This table contains calculated values of minimum direct gap and mean nearest-neighbour distance for 9 crystals of space group Pmn2_1. All calculations were done in VASP 6.6.1 using r2SCAN+rVV10.

| crystal | minimum direct gap (eV) | mean nearest-neighbour distance (Å) |
|---|---|---|
| MgZnO2 | 2.345 | 1.9624 |
| HfSnO4 | 3.098 | 2.0620 |
| PbO | 2.245 | 2.2253 |
| CdSnO2 | 1.021 | 2.2468 |
| CdSe4S | 0.892 | 2.3516 |
| Ga2AsP | 1.622 | 2.3732 |
| Ga2SbAs | 0.375 | 2.4917 |
| Sn2SeS | 1.192 | 2.6904 |
| Pb2TeSe | 0.733 | 3.0651 |

The mean nearest-neighbour distance ranges from 1.9624 Å for MgZnO2 to 3.0651 Å for Pb2TeSe. The minimum direct gap and the mean nearest-neighbour distance tend to change in opposite directions: crystals with a larger minimum direct gap mostly have a smaller mean nearest-neighbour distance. This does not hold for Ga2AsP and CdSnO2: Ga2AsP has the larger minimum direct gap of the two, 1.622 eV compared with 1.021 eV, while its mean nearest-neighbour distance of 2.3732 Å is larger than the 2.2468 Å of CdSnO2.